The density of states near the Fermi level and density of crystals that contain nickel

This table gives 10 crystals that contain nickel and their density of states near the Fermi level and density. All values come from PBE calculations run in VASP 6.6.1.

```
crystal	structure	DOS within 0.2 eV of the Fermi level (states/eV per atom)	density (g/cm³)
Co2NiMo	Pmm2	1.2	9.5
NbNi3	I4/mmm	0.4	9.0
Ni2Cu	CdI2 type	1.4	8.9
InNi2Sb	P2_1	0.5	8.7
HfNi3Si3Ge	Pm	0.4	7.7
NiSb	zinc blende	0.9	6.4
MgZn2Ni	P4/mmm	0.4	6.1
SrZrNi4Si4	P4mm	0.6	5.8
Sr2FeNiO6	P4/mmm	0.6	5.7
NbNiSi4	F222	0.7	5.3
```

No clear link between the density and the density of states near the Fermi level appears in these data. Among these crystals, the density is highest for Co2NiMo and lowest for NbNiSi4. The values are 9.5 g/cm³ and 5.3 g/cm³.

PBE usually gives volumes slightly larger than measured ones. Its densities are therefore slightly too low. Whether all of these crystals can be made is not shown by such calculations. Some of them exist only on paper.